# Results for crystals of space group I-42m: minimum optical phonon frequency, minimum direct gap and Debye temperature

Using VASP, PBEsol calculations were carried out for 8 crystals of space group I-42m. The table holds their calculated minimum optical phonon frequency, minimum direct gap and Debye temperature.

```
crystal     min. optical phonon at Γ (cm⁻¹)  minimum direct gap (eV)  elastic Debye temperature (K)
HfZnGa2N4                            155.60                    2.651                         435.10
AlCd2AgS4                             41.55                    1.285                         245.77
AlGaAg2S4                             55.10                    0.976                         272.72
Mg2GaCuSe4                            60.73                    0.953                         248.74
Tl2HgSiTe4                            19.66                    0.378                         128.30
Al4SeCN2                             188.12                    0.370                         680.99
Zn3CdO4                              101.92                    0.199                         329.97
Ga4SbAs3                              65.91                    0.172                         309.31
```

The Debye temperature was highest for Al4SeCN2, with 680.99 K, and lowest for Tl2HgSiTe4, with 128.30 K. Where the Debye temperature was higher, the minimum optical phonon frequency was usually higher too. Against this, AlGaAg2S4 had a higher Debye temperature than Mg2GaCuSe4 (272.72 K and 248.74 K), while its minimum optical phonon frequency was lower (55.10 cm⁻¹ and 60.73 cm⁻¹).